**Computed values of density of states near the Fermi level and work function for films with (100) faces**

Calculations with PW91 in GPAW 26.7.0 were carried out for 11 films with (100) faces. The table gives the resulting density of states near the Fermi level and work function. All calculations start from geometries relaxed with PBEsol.

| crystal | crystal structure | film | DOS within 0.2 eV of the Fermi level (states/eV per atom) | work function (eV) |
|---|---|---|---|---|
| VO2(100) | – | 11 Å, O at the surface | 0.4 | 5.873 |
| Mo2SO3(100) | – | 9 Å, S at the surface | 0.4 | 5.442 |
| PtSi(100) | Pnma | 11.1 Å | 0.3 | 5.009 |
| Mo2SeO3(100) | – | 9 Å, Se at the surface | 0.4 | 4.965 |
| Al2CoNi(100) | P2_1 | 13.7 Å | 0.6 | 4.569 |
| ScIrSi3(100) | I4mm | 6.1 Å | 0.5 | 4.461 |
| NbGeSb(100) | P4/nmm | 9.2 Å | 0.7 | 4.379 |
| TaW(100) | C2/m | 11.2 Å | 0.9 | 4.068 |
| TiSi2(100) | Fddd | 3.6 Å | 0.6 | 3.925 |
| Na3Sn(100) | – | 10 Å, Na at the surface | 0.6 | 2.950 |
| CaLi2(100) | I4/mmm | 17.1 Å | 0.8 | 2.822 |

In most cases, a crystal with a larger work function has a lower density of states near the Fermi level. Comparing VO2(100) with PtSi(100) gives a counterexample. The work function is larger for VO2(100) (5.873 eV against 5.009 eV), while the density of states near the Fermi level is higher (0.4 states/eV per atom against 0.3 states/eV per atom). The comparison of NbGeSb(100) with TiSi2(100) gives one more exception. NbGeSb(100) has the larger work function (4.379 eV, against 3.925 eV for TiSi2(100)), while its density of states near the Fermi level of 0.7 states/eV per atom is nonetheless higher than the 0.6 states/eV per atom found for TiSi2(100).